The table below lists the lattice parameter a and maximum atomic spin moment of 10 crystals with the fluorite structure, which we calculate with PBEsol in GPAW. The column for mean atomic mass comes from the formula alone.

| crystal | mean atomic mass (u) | a (Å) | max. spin moment of an atom (μB) |
|---|---|---|---|
| MnAl2 | 36 | 5.8525 | 2.6 |
| CrO2 | 28 | 4.6585 | 2.1 |
| CoRh2 | 88 | 5.5954 | 1.9 |
| CoNi2 | 59 | 5.3037 | 1.8 |
| MoO2 | 43 | 4.8960 | 1.7 |
| TiBr2 | 69 | 6.5173 | 1.4 |
| VO2 | 28 | 4.7115 | 1.1 |
| CoRu2 | 87 | 5.5318 | 1.0 |
| NiPt2 | 150 | 5.6849 | 0.9 |
| CrH2 | 18 | 4.0532 | 0.6 |

Of all crystals in the table, TiBr2 has the largest lattice parameter a (6.5173 Å) and CrH2 the smallest (4.0532 Å). Crystals with a higher mean atomic mass mostly have a larger lattice parameter a as well.

Compare CoRu2 with MnAl2: CoRu2 has the higher mean atomic mass, 87 u against 36 u, while its lattice parameter a of 5.5318 Å is smaller than the 5.8525 Å of MnAl2. We see the same break for CoRh2 compared with TiBr2. The mean atomic mass of CoRh2 is higher, at 88 u against 69 u for TiBr2, while its lattice parameter a is smaller, at 5.5954 Å against 6.5173 Å. A mean lattice parameter a of 4.7553 Å holds for the 3 crystals that contain oxygen, against 5.5055 Å for the remaining ones.